# Calculated maximum shift of a host atom and gap between filled and empty levels across point defects in crystals that contain tellurium

Using PBE in Quantum ESPRESSO 7.5, we calculated the maximum shift of a host atom and gap between filled and empty levels of 6 point defects in crystals that contain tellurium, and the results are listed below.

<table>
<tr><th>crystal</th><th>crystal structure</th><th>defect</th><th>max. shift of a host atom (Å)</th><th>gap between filled and empty levels (eV)</th></tr>
<tr><td>HgCdTe2</td><td>R3m</td><td>Cd vacancy, cell of 27 atoms</td><td>0.3</td><td>0.000</td></tr>
<tr><td>Cs4CdHgTe2</td><td>R-3m</td><td>Cd-on-Hg antisite, −2% biaxial strain in the (0001) plane, cell of 32 atoms</td><td>0.0</td><td>1.600</td></tr>
<tr><td>ZnCd4TeSe4</td><td>R3m</td><td>Se vacancy (site 3 of 4), cell of 29 atoms</td><td>0.7</td><td>0.230</td></tr>
<tr><td>MgZnCd2Te4</td><td>I-4</td><td>Mg vacancy, cell of 31 atoms</td><td>0.2</td><td>0.000</td></tr>
<tr><td>PdTe2</td><td>Pa-3</td><td>Te interstitial, cell of 25 atoms</td><td>1.4</td><td>0.000</td></tr>
<tr><td>Zn3Te2Se</td><td>Cmc2_1</td><td>Te-on-Se antisite, cell of 24 atoms</td><td>0.1</td><td>0.999</td></tr>
</table>

In most cases, the crystals with a larger maximum shift of a host atom show a smaller gap between filled and empty levels. Counterexample: the Se vacancy in ZnCd4TeSe4, maximum shift of a host atom 0.7 Å, gap between filled and empty levels 0.230 eV, against the Mg vacancy in MgZnCd2Te4, maximum shift of a host atom 0.2 Å, gap between filled and empty levels 0.000 eV. The maximum shift of a host atom is larger for the Se vacancy in ZnCd4TeSe4, the gap between filled and empty levels larger.